**Computed values for crystals of space group C2/c: band gap and formation energy**

Calculated with PBEsol in Quantum ESPRESSO 7.5, the band gap and formation energy of 11 crystals of space group C2/c are set out below. The mean atomic mass requires no calculation, being determined by the formula.

| crystal | mean atomic mass (u) | band gap (eV) | formation energy (eV/atom) |
|---|---|---|---|
| Si6Sn5 | 69.28 | 0.0 | 0.2699 |
| NaVO3 | 24.39 | 3.3 | -2.3465 |
| AgS | 69.97 | 0.0 | -0.0175 |
| LiAuO2 | 58.98 | 1.2 | -0.9121 |
| CO2 | 14.67 | 6.9 | -0.8895 |
| NaGaSi2O6 | 24.49 | 4.4 | -2.5378 |
| Sc2AlN3 | 26.49 | 0.5 | -1.7795 |
| RbSbO2 | 59.81 | 2.1 | -1.5098 |
| CaGeSnO5 | 38.93 | 2.7 | -2.1765 |
| CaNiCl5 | 39.43 | 0.0 | -1.2858 |
| SiO2 | 20.03 | 5.7 | -2.8722 |

Taking the 7 crystals that contain oxygen separately gives a mean band gap of 3.8 eV, while the remaining crystals average 0.1 eV. On the whole, a higher mean atomic mass goes with a smaller band gap. The tendency does not hold for RbSbO2 and Sc2AlN3. Here the crystal with the higher mean atomic mass, RbSbO2 (59.81 u against 26.49 u), has the larger band gap (2.1 eV against 0.5 eV).